Computed Fermi velocity and density of states near the Fermi level of selected elemental crystals

We report calculated Fermi velocity and density of states near the Fermi level for 8 elemental crystals. Calculations used rSCAN in VASP 6.6.1. All structures had been relaxed with r2SCAN prior to these calculations.

```
crystal        mean Fermi velocity (×10⁵ m/s)  DOS within 0.2 eV of the Fermi level (states/eV per atom)
Nb (bcc)                                  5.7                                                      1.487
Nb (fcc)                                  5.3                                                      1.368
Nb (Fddd)                                 5.8                                                      1.065
Pb (I4_1/amd)                            12.6                                                      0.564
In (I4_1/amd)                            13.5                                                      0.516
Ge (I4_1/amd)                            14.2                                                      0.368
Si (I4_1/amd)                            13.1                                                      0.338
Ag (R-3m)                                14.0                                                      0.265
```

Among the listed crystals, Fermi velocity is highest for Ge (14.2 ×10⁵ m/s) and lowest for Nb (fcc) (5.3 ×10⁵ m/s). The data show a general trend of density of states near the Fermi level falling with increasing Fermi velocity.

Nb (bcc) deviates from this trend: its Fermi velocity (5.7 ×10⁵ m/s) exceeds that of Nb (fcc) (5.3 ×10⁵ m/s), yet its density of states near the Fermi level (1.487 states/eV per atom) is higher than that of Nb (fcc) (1.368 states/eV per atom). Mean Fermi velocity: 5.6 ×10⁵ m/s for the 3 crystals that contain niobium, 13.5 ×10⁵ m/s for the rest.